Ionisation energy, surface energy, minimum direct gap and mean nearest-neighbour distance for films with (11-20) faces

This page collects calculated ionisation energy, surface energy, minimum direct gap and mean nearest-neighbour distance for 6 films with (11-20) faces. The calculations used r2SCAN as implemented in the unnamed code.

```
crystal,crystal structure,film,ionisation energy (eV),surface energy (J/m²),minimum direct gap (eV),mean nearest-neighbour distance (Å)
Zn3HgS4(11-20),P3m1,7.7 Å,6.29,0.4,2.3,2.30
AlInSbAs(11-20),P3m1,8.6 Å,5.31,0.5,1.5,2.54
Ga4InP5(11-20),R3m,3.9 Å,5.81,0.6,2.3,2.30
In4AsP3(11-20),R3m,6.3 Å,5.35,0.7,1.2,2.55
Ga2In2AsN3(11-20),R3m,7.1 Å,5.12,0.8,0.6,2.01
Mg2ZnCdO4(11-20),P3m1,6.7 Å,5.78,1.2,2.0,1.94
```

Crystals that contain arsenic (3 of them) average 1.1 eV in minimum direct gap, compared with 2.2 eV for the remaining entries. The ionisation energy and the minimum direct gap tend to rise together: where the ionisation energy is higher, the minimum direct gap is usually larger. The tendency does not hold for In4AsP3(11-20) and AlInSbAs(11-20). With an ionisation energy of 5.35 eV against 5.31 eV, In4AsP3(11-20) still has a minimum direct gap of 1.2 eV, which is smaller than the 1.5 eV of AlInSbAs(11-20).